## Films with (110) faces: surface energy, density of states near the Fermi level, work function and mean nearest-neighbour distance

Using VASP with PBE, surface energy, density of states near the Fermi level, work function and mean nearest-neighbour distance were computed for 17 films with (110) faces, and these values make up the table below.

| crystal | crystal structure | film | surface energy (J/m²) | DOS within 0.2 eV of the Fermi level (states/eV per atom) | work function (eV) | mean nearest-neighbour distance (Å) |
|---|---|---|---|---|---|---|
| PdSe2(110) | Pa-3 | 4.4 Å | 0.5 | 0.61 | 4.942 | 2.401 |
| Li2LuMg(110) | Heusler | 7.5 Å | 0.8 | 1.15 | 3.295 | 2.947 |
| La2ZnAu(110) | P4/mmm | 10.7 Å | 0.8 | 1.00 | 2.942 | 3.134 |
| TiNb2CN2(110) | I4mm | 8.8 Å | 1.2 | 0.49 | 3.209 | 2.119 |
| FeN(110) | zinc blende | 10.5 Å | 1.5 | 0.69 | 4.985 | 1.799 |
| MnCo2Au(110) | Pmm2 | 6.4 Å | 1.5 | 1.05 | 4.653 | 2.449 |
| MoN(110) | I4/mmm | 6.0 Å | 1.6 | 0.27 | 3.753 | 2.021 |
| RuSi(110) | CsCl type | 6.2 Å | 1.7 | 0.55 | 4.864 | 2.506 |
| CoSi2(110) | fluorite | 9.5 Å | 1.7 | 0.58 | 4.886 | 2.307 |
| MnNi(110) | P4/mmm | 6.2 Å | 1.7 | 0.70 | 4.528 | 2.479 |
| TaCo2Ag(110) | Heusler | 8.5 Å | 1.9 | 0.86 | 4.651 | 2.496 |
| NbAlRu2(110) | P4/mmm | 8.8 Å | 2.2 | 0.57 | 4.548 | 2.606 |
| ZrN(110) | rock salt | 9.8 Å | 2.5 | 0.37 | 2.763 | 2.219 |
| NiRu(110) | P4/mmm | 12.8 Å | 2.5 | 1.58 | 4.873 | 2.544 |
| W2Mo5(110) | C2/m | 13.0 Å | 3.1 | 0.74 | 4.351 | 2.651 |
| IrMo(110) | Pmma | 7.1 Å | 3.1 | 1.10 | 4.508 | 2.594 |
| HfC(110) | rock salt | 11.5 Å | 3.6 | 0.36 | 3.695 | 2.263 |

The surface energy ranges from 0.5 J/m² for PdSe2(110) up to 3.6 J/m² for HfC(110). For this set, knowing surface energy tells us little about work function. Among the crystals, 3 contain molybdenum. Their mean surface energy is 2.6 J/m², while that of the others is 1.7 J/m².